This data set lists the formation energy, density and volume per atom of 10 crystals that contain cadmium. All values were calculated with PBEsol in VASP 6.6.1.

| crystal | structure | formation energy (eV/atom) | density (g/cm³) | volume per atom (Å³) |
|---|---|---|---|---|
| HfCdCuSnO6 | R3 | -1.8445 | 7.8 | 12.04 |
| MgCd6O7 | C2/m | -1.2989 | 7.7 | 12.55 |
| Cd3HgSe4 | R3m | -0.4681 | 6.2 | 28.43 |
| NbCd2C2 | Imm2 | 0.8735 | 6.1 | 18.59 |
| MgZn4Cd3O8 | P3m1 | -1.4323 | 5.8 | 13.40 |
| ZrCdSeO2 | P4/mmm | -1.8037 | 5.8 | 18.14 |
| CsCdSb | P4/nmm | -0.4086 | 5.7 | 35.36 |
| ZnCdAsBr | R3m | -0.2639 | 4.9 | 28.21 |
| ZnCd3S4 | Amm2 | -0.6494 | 4.7 | 23.32 |
| Na3Cd | Fm-3m | -0.0090 | 2.7 | 28.40 |

At 0.8735 eV/atom, the formation energy of NbCd2C2 is the highest in the table, whereas that of HfCdCuSnO6, at -1.8445 eV/atom, is the lowest. As a rule, though not without exception, a larger volume per atom is accompanied by a higher formation energy in this set. Cd3HgSe4 and NbCd2C2 go against this tendency. The volume per atom of Cd3HgSe4 is larger (28.43 Å³ compared with 18.59 Å³), but its formation energy, at -0.4681 eV/atom, is lower than the 0.8735 eV/atom of NbCd2C2.